### Results for crystals with the zinc-blende structure: formation energy and lattice parameter a

For 8 crystals with the zinc-blende structure, the formation energy and lattice parameter a were calculated with PET-OMat-S, using UPET 0.3.1. The results are given in the table below.

| crystal | formation energy (eV/atom) | a (Å) |
|---|---|---|
| AlSb | -0.147 | 6.23 |
| PdSb | -0.063 | 6.01 |
| FeAs | 0.315 | 5.26 |
| TlBi | 0.206 | 7.01 |
| AlP | -0.629 | 5.51 |
| HfSi | 0.503 | 6.06 |
| AlAs | -0.481 | 5.73 |
| TaGe | 1.027 | 5.84 |

No consistent pattern links the formation energy to the lattice parameter a here.